Films that contain silicon: ionisation energy and surface energy

The table lists ionisation energy and surface energy for 8 films that contain silicon, calculated with PBEsol in VASP.

| crystal | crystal structure | film | ionisation energy (eV) | surface energy (J/m²) |
|---|---|---|---|---|
| ZnSiO3(11-20) | R3m | 11.0 Å | 6.8 | -0.035 |
| CsRbSiI5Br(010) | Imm2 | 4.0 Å | 5.5 | 0.104 |
| Ca4SiGe(101) | P4/mmm | 8.2 Å | 2.9 | 0.540 |
| Si2GeC(100) | Pmn2_1 | 8.1 Å | 4.9 | 0.838 |
| LaTaSi2O8(100) | I-4m2 | 3.4 Å | 6.7 | 0.893 |
| GaSiO3(10-10) | P-31m | 8.1 Å | 7.4 | 1.344 |
| HfSiSe(100) | P4/nmm | 7.2 Å | 4.6 | 1.691 |
| WSiC2(11-20) | R3m | 6.2 Å | 4.8 | 2.205 |

Surface energy and ionisation energy show no clear relation in this table. WSiC2(11-20) has the highest surface energy in the table (2.205 J/m²), ZnSiO3(11-20) the lowest (-0.035 J/m²).